# Computed effective hole mass, effective electron mass and volume per atom across crystals that contain carbon

The table below lists the effective hole mass, effective electron mass and volume per atom of 6 crystals that contain carbon, all calculated with r2SCAN in the unnamed code.

```json
[
  {"crystal": "Cu2SeC2SN2", "structure": "Pm", "hole mass (mₑ)": 0.6, "electron mass (mₑ)": 1.7, "volume per atom (Å³)": 18.20},
  {"crystal": "TiZnSeC", "structure": "R3m", "hole mass (mₑ)": 0.8, "electron mass (mₑ)": 1.0, "volume per atom (Å³)": 17.74},
  {"crystal": "Si4SnC5", "structure": "P3m1", "hole mass (mₑ)": 0.6, "electron mass (mₑ)": 0.4, "volume per atom (Å³)": 11.41},
  {"crystal": "SiC", "structure": "zinc blende", "hole mass (mₑ)": 0.5, "electron mass (mₑ)": 0.3, "volume per atom (Å³)": 10.33},
  {"crystal": "Ge2C3", "structure": "R-3m", "hole mass (mₑ)": 0.3, "electron mass (mₑ)": 0.2, "volume per atom (Å³)": 10.71},
  {"crystal": "Sr6SeCN2", "structure": "P4/mmm", "hole mass (mₑ)": 0.2, "electron mass (mₑ)": 0.1, "volume per atom (Å³)": 25.25}
]
```

The volume per atom spans from 10.33 Å³ for SiC up to 25.25 Å³ for Sr6SeCN2. The volume per atom does not follow the effective electron mass in any clear way in this set. For the 3 crystals that contain selenium, the mean volume per atom is 20.40 Å³. The rest of the table averages 10.82 Å³.